Computed electron affinity, minimum direct gap and surface energy across films with (010) faces

The table lists the electron affinity, minimum direct gap and surface energy of 10 films with (010) faces, calculated with PBEsol in Quantum ESPRESSO.

| crystal | crystal structure | film | electron affinity (eV) | minimum direct gap (eV) | surface energy (J/m²) |
|---|---|---|---|---|---|
| ZnHg2Te2S(010) | Imm2 | 4.4 Å | 3.8 | 0.998 | 0.2 |
| KHS(010) | P2_1/m | 12.2 Å | 1.8 | 3.139 | 0.2 |
| AlGaS3(010) | Cm | 5.4 Å | 4.2 | 1.708 | 0.3 |
| SrSO3(010) | P2_1/m | 5.3 Å | 1.6 | 4.537 | 0.5 |
| GaIn4AsP4(010) | Cm | 4.1 Å | 3.7 | 1.649 | 0.6 |
| Al3In2As4P(010) | Imm2 | 4.1 Å | 3.7 | 1.632 | 0.6 |
| In2CuAuO4(010) | C2/m | 6.6 Å | 4.5 | 0.230 | 0.9 |
| ScInN2(010) | Pmmn | 6.9 Å | 2.9 | 1.802 | 1.1 |
| Mg2SnO4(010) | Pbam | 14.7 Å | 3.7 | 3.077 | 1.1 |
| SrSiN2(010) | P2_1/c | 7.3 Å | 1.7 | 1.960 | 1.6 |

- The electron affinity generally runs against the minimum direct gap: a larger minimum direct gap mostly comes with a smaller electron affinity.
- The tendency does not hold for AlGaS3(010) and Al3In2As4P(010). With 1.708 eV against 1.632 eV, AlGaS3(010) leads in minimum direct gap, while its electron affinity of 4.2 eV is larger than the 3.7 eV of Al3In2As4P(010).
- The electron affinity ranges from 1.6 eV for SrSO3(010) to 4.5 eV for In2CuAuO4(010).